The following table summarizes the maximum zone-centre phonon frequency without LO shift and bulk modulus calculated for 17 crystals of four elements, where every calculation used SevenNet-l3i5 in SevenNet.

```
crystal,structure,"max. phonon at Γ, no LO shift (cm⁻¹)",bulk modulus (GPa)
CsLiWO4,F-43m,923.5,31
AlGa3Sb3P,P3m1,309.9,44
AlIn4SbAs4,Cm,332.0,50
LiZr4CuS8,F-43m,399.1,74
Ta2Al8NiCu,P4/mmm,432.9,119
Ba3Ti2SnO9,Cmm2,687.5,126
YInSi2O7,C2,1045.1,138
Sr2MnAlO6,P4/mmm,579.0,140
Ba2SrSn3O9,P-3m1,709.1,140
Co2Ni2SiGe3,Pm,371.8,161
Sc2GaInO6,P-6m2,676.7,165
Zr4PdPt3Si4,Pm,334.2,174
Ti3Nb3Al2C4,P3m1,654.5,180
TiNbCo8Mo2,P3m1,387.1,233
Zr2TaC2N,P-3m1,580.7,253
Nb2WCN2,Amm2,593.4,305
ZrMo3CN3,P3m1,602.9,356
```

- The highest maximum zone-centre phonon frequency without LO shift in the table is found for YInSi2O7, at 1045.1 cm⁻¹, and the lowest for AlGa3Sb3P, at 309.9 cm⁻¹.
- No systematic connection between the maximum zone-centre phonon frequency without LO shift and the bulk modulus is apparent in these data.
- The 6 crystals that contain oxygen have a mean maximum zone-centre phonon frequency without LO shift of 770.1 cm⁻¹, while the remaining ones average 454.4 cm⁻¹.

The present calculations say nothing about whether all of these crystals can be made, and some have so far been described only on paper.